# Change in volume per atom and distance to the site's neighbours of point defects in crystals that contain iron

Below you will find 13 point defects in crystals that contain iron, each with its change in volume per atom and distance to the site's neighbours as calculated in UPET 0.3.1 with PET-OMat-S.

```
crystal      crystal structure                                            defect  change in volume (%)  mean distance to neighbours (Å)
FeB                       Cmcm                                          12.5% Cr                 0.965                           2.1578
FeNiP                    P-62m                                          11.1% As                 1.663                           2.3556
Fe3Ni2                  P4/mmm                                          16.7% Co                −0.625                           2.4859
MnFe2Ni9                P4/mmm                                          5.56% Li                −0.096                           2.4968
FeSi                     P2_13                         B-doped, cell of 32 atoms                −1.543                           2.5020
Fe                         bcc                                          12.5% Pd                 7.931                           2.5180
FeNi                    P4/mmm  25% Pt, +0.75% biaxial strain in the (001) plane                 4.228                           2.5468
Fe4CoNiPt2                Amm2                                            25% Ga                −0.827                           2.5499
FeW3                     Fm-3m                        Ni-doped, cell of 32 atoms                −0.356                           2.6049
Fe3Sn                 P6_3/mmc                        Ni-doped, cell of 24 atoms                −0.236                           2.6823
Na4ZnFe3As4               Pmm2                                          12.5% Pb                 3.414                           2.7358
FeCo6Pt7                P4/mmm                                          7.14% Pb                 2.055                           2.7798
TiFe2                 P6_3/mmc                                            25% Mn                −2.132                           2.7822
```

If you sort the crystals by change in volume per atom, the distance to the site's neighbours jumps around without any clear trend. TiFe2 with 25% Mn has the largest distance to the site's neighbours in the table, at 2.7822 Å. The smallest distance to the site's neighbours belongs to FeB with 12.5% Cr, at 2.1578 Å.